Calculated effective electron mass, effective hole mass and volume per atom for crystals that contain iodine

None of the values in this table are measured. The effective electron mass, effective hole mass and volume per atom of these 6 crystals that contain iodine come from PBE calculations carried out in the unnamed plane-wave code. The mean atomic mass in the table is not a calculated result. It follows directly from the chemical formula.

```
crystal	electron mass (mₑ)	hole mass (mₑ)	mean atomic mass (u)	volume per atom (Å³)
CsPbI2Br (P4/mmm)	0.184	0.16	134.8	49.2
K3IBr2 (P-3m1)	0.379	1.54	67.3	40.4
CuAg3I4 (P-43m)	0.164	0.47	111.8	34.1
In2Ag2IBr2Cl (P4mm)	0.414	0.80	95.9	37.6
NaCuAg2I4 (P-42m)	0.215	0.72	101.2	36.0
K2SnPbI6 (P4/mmm)	0.141	0.09	116.6	50.6
```

You will see that effective electron mass and effective hole mass tend to rise together: where the effective electron mass is larger, the effective hole mass is mostly larger as well. The tendency does not hold everywhere. Take CsPbI2Br and CuAg3I4: CsPbI2Br has the larger effective electron mass, 0.184 mₑ against 0.164 mₑ, but its effective hole mass of 0.16 mₑ is smaller than the 0.47 mₑ of CuAg3I4. The effective electron mass runs from 0.141 mₑ for K2SnPbI6 up to 0.414 mₑ for In2Ag2IBr2Cl. It helps to group the crystals. Those that contain bromine, 3 in all, have a mean effective electron mass of 0.326 mₑ, while the others come to 0.173 mₑ.